## Films with (010) faces that contain oxygen: surface energy and mean nearest-neighbour distance

Here we have 15 films with (010) faces that contain oxygen, and for each one the surface energy and mean nearest-neighbour distance were calculated with SevenNet-l3i5, using SevenNet 0.13.0.

```
crystal          crystal structure    film  surface energy (J/m²)  mean nearest-neighbour distance (Å)
HfSnO4(010)                   Cmmm   3.4 Å                    1.8                                 2.06
Na2LiRh3O6(010)               C2/m   4.7 Å                    1.4                                 2.10
HfGeN2O(010)                    Cc  12.5 Å                    1.2                                 1.82
GeSnO4(010)               P2_12_12   7.7 Å                    1.1                                 1.87
NbAlO4(010)               P2_12_12   9.9 Å                    1.0                                 1.88
Li3Zn2SbO6(010)               C2/m   4.6 Å                    0.9                                 1.97
AlInCu2O4(010)                C2/m   4.6 Å                    0.9                                 1.86
TaNb3O8(010)                  Cmmm   7.0 Å                    0.8                                 1.95
Ag2O3(010)                    Fdd2   9.7 Å                    0.8                                 2.02
La2S2O(010)                   Pnma   6.1 Å                    0.8                                 2.52
YTaO4(010)                    P2/c  10.8 Å                    0.6                                 1.97
LaInCu2O4(010)                C2/m   9.1 Å                    0.6                                 1.93
GeTe2O6(010)                P2_1/c   6.9 Å                    0.4                                 1.93
Bi2O3(010)                  P2_1/c   8.1 Å                    0.2                                 2.14
CaCdS2O8(010)                 Amm2  10.4 Å                    0.2                                 1.63
```

La2S2O(010) comes out with the largest mean nearest-neighbour distance in the table, 2.52 Å, while CaCdS2O8(010) has the smallest, 1.63 Å. Knowing the mean nearest-neighbour distance of a crystal here doesn't tell you much about its surface energy, since the two aren't related in any obvious way.